Values of band gaps for 7 crystals of space group P4/mmm that contain oxygen are given below. They were calculated with GPAW at the PBE level. The crystal structures were relaxed beforehand with PBEsol. The atomic mass column is taken from the formula. It was not calculated.

| crystal | mean atomic mass (u) | band gap (eV) |
|---|---|---|
| SnPbSO2 | 78.0 | 0.0 |
| LuSc2BiO6 | 57.0 | 1.3 |
| Sr2SO | 55.8 | 2.2 |
| LuAl2BiO6 | 53.4 | 2.5 |
| SrCaCd2O4 | 52.1 | 0.0 |
| Sr3MgO4 | 43.9 | 3.1 |
| Ca3MgO4 | 26.1 | 3.9 |

Crystals with a higher mean atomic mass mostly have a smaller band gap. Sr2SO and SrCaCd2O4 go against this tendency. Sr2SO has the higher mean atomic mass of the two (55.8 u against 52.1 u). Yet its band gap is larger: 2.2 eV against 0.0 eV.

Whether every crystal here can be made is not shown by these calculations. Some are known only on paper.